For this table I ran VASP with PBEsol on 10 crystals that contain germanium and took their minimum direct gap, effective electron mass and volume per atom from the output.

| crystal | structure | minimum direct gap (eV) | electron mass (mₑ) | volume per atom (Å³) |
|---|---|---|---|---|
| GeB12C2 | Cm | 2.2 | 0.430 | 8.01 |
| SiGe2SnO8 | P2/m | 1.7 | 0.256 | 9.69 |
| ZrSi2Ge4SnO16 | Cm | 2.1 | 0.318 | 9.77 |
| CdSi2GeO7 | C2 | 3.2 | 0.361 | 10.92 |
| Si4GePbN8 | Pm | 1.6 | 0.513 | 11.88 |
| Zr3Ge3N8 | C2 | 1.5 | 0.604 | 12.59 |
| Ge2SnN4 | P2_1/m | 1.2 | 0.187 | 13.71 |
| YTaGe2O6 | P4/mmm | 0.8 | 0.241 | 13.94 |
| Ba2GeTe3 | P-3m1 | 0.6 | 0.216 | 36.12 |
| Ba3GeTe4 | Pm-3m | 1.0 | 0.150 | 39.18 |

Of all the crystals here, Ba3GeTe4 has the largest volume per atom, 39.18 Å³, and GeB12C2 the smallest volume per atom, 8.01 Å³. As far as I can see, volume per atom tends to drop as minimum direct gap rises in this set. Compare CdSi2GeO7 with SiGe2SnO8. The minimum direct gap of CdSi2GeO7 is 3.2 eV, that of SiGe2SnO8 1.7 eV, but the volume per atom of CdSi2GeO7, 10.92 Å³, is larger than that of SiGe2SnO8, 9.69 Å³. If I take only the 4 crystals that contain silicon, the volume per atom averages 10.56 Å³. The others average 20.59 Å³.